Calculations with CHGNet 0.3.0+D3(BJ) in the chgnet package gave the minimum optical phonon frequency, mean nearest-neighbour distance and density for 8 crystals of space group P-3m1, which are tabulated below.

| crystal | min. optical phonon at Γ (cm⁻¹) | mean nearest-neighbour distance (Å) | density (g/cm³) |
|---|---|---|---|
| WSeS | 19.1 | 2.46 | 8.72 |
| Sr2NiPtO6 | −31.8 | 2.06 | 6.78 |
| Mg2PbN2 | −67.0 | 2.23 | 6.70 |
| Ca2NiPtO6 | −91.0 | 2.03 | 5.99 |
| Mg2CdN2 | 111.7 | 2.18 | 5.03 |
| Sc2AlN3 | 140.2 | 2.15 | 4.33 |
| SrMg2N2 | 126.0 | 2.26 | 3.88 |
| CaMg2N2 | 113.2 | 2.21 | 3.01 |

Among these crystals, the minimum optical phonon frequency was highest for Sc2AlN3, with 140.2 cm⁻¹, and lowest for Ca2NiPtO6, with −91.0 cm⁻¹. The data showed a general tendency for the minimum optical phonon frequency to be lower where the density was higher. One deviation concerned WSeS and Ca2NiPtO6. Although WSeS had the higher density, with 8.72 g/cm³ against 5.99 g/cm³, its minimum optical phonon frequency (19.1 cm⁻¹) was higher than that of Ca2NiPtO6 (−91.0 cm⁻¹). The trend was likewise not followed by Sc2AlN3 relative to CaMg2N2. The density was 4.33 g/cm³ for Sc2AlN3 and 3.01 g/cm³ for CaMg2N2, while the minimum optical phonon frequency was 140.2 cm⁻¹ for Sc2AlN3 and 113.2 cm⁻¹ for CaMg2N2, so a higher density was paired with a minimum optical phonon frequency that was higher. Grouping the crystals showed a mean minimum optical phonon frequency of 84.8 cm⁻¹ for the 5 that contain nitrogen, against −34.6 cm⁻¹ for all others. Where a negative frequency appeared in the table, it represented an imaginary mode, and the corresponding structure was therefore taken as not stable in this form.